Maximum atomic spin moments of crystals of three elements

revTPSS calculations in VASP give the maximum atomic spin moments of the 8 crystals of three elements listed here. Before these calculations, all structures had been relaxed with PBE. The mean atomic mass is not a calculated result but follows from the formula.

```
crystal    structure  mean atomic mass (u)  max. spin moment of an atom (μB)
TiVO4         P2_1/c                  27.1                               1.0
Ta2CoW       Heusler                 151.2                               1.2
Co9PdPt2      P4/mmm                  85.6                               1.9
FeCo2Ni         P4mm                  58.1                               2.7
MnCoP          P-62m                  48.3                               2.8
FeCoPt          I4mm                 103.3                               2.9
Mn2Co3Ni3      P-4m2                  57.8                               3.1
Fe3NiO4        Pm-3m                  36.3                               3.7
```

In this table, mean atomic mass and maximum atomic spin moment show no clear relation. Fe3NiO4 has the largest maximum atomic spin moment, 3.7 μB, and TiVO4 the smallest, 1.0 μB.